# Table of densities: crystals of space group P-4m2 that contain tin

We calculated the densities of 17 crystals of space group P-4m2 that contain tin with LDA in SIESTA 5.4.2 and give the results in the table. Unlike the other columns, the mean atomic mass comes from the formula, not from the calculations.

| crystal | mean atomic mass (u) | density (g/cm³) |
|---|---|---|
| GeSnPb2 | 151.44 | 7.32 |
| SiSn3 | 96.05 | 5.26 |
| Ni3Ag3Sn2 | 92.14 | 10.35 |
| SnPbC2 | 87.48 | 8.52 |
| Ge3Sn | 84.15 | 5.48 |
| ZnSnAs2 | 83.48 | 5.57 |
| GeSn2C | 80.52 | 6.20 |
| SiGe2Sn | 73.01 | 4.95 |
| Sn2NCl | 71.72 | 5.71 |
| HfSnS4 | 70.91 | 5.74 |
| Si2GeSn | 61.88 | 4.32 |
| HfSnO4 | 60.20 | 9.08 |
| MoSnS4 | 57.15 | 5.09 |
| ZrSnS4 | 56.36 | 4.49 |
| SnSO | 55.59 | 5.19 |
| Si7Sn | 39.41 | 3.05 |
| Si2GeSnO8 | 31.29 | 2.53 |

No crystal here has a density above that of Ni3Ag3Sn2, which is 10.35 g/cm³, and none has one below that of Si2GeSnO8, which is 2.53 g/cm³. As a tendency, the crystals with the higher densities are also those with the higher mean atomic masses, with some exceptions. One case against the tendency: HfSnO4 has a density of 9.08 g/cm³ and SiSn3 one of 5.26 g/cm³, but the mean atomic mass of HfSnO4 (60.20 u) is lower than that of SiSn3 (96.05 u). Why is SiSn3 less dense than HfSnO4 when its atoms are heavier? Its volume per atom is 30.3 Å³, compared with 11.0 Å³ for HfSnO4. Since density is mean atomic mass over volume per atom, this difference in volume decides the matter. The 5 crystals that contain silicon have a mean density of 4.02 g/cm³, the others one of 6.56 g/cm³.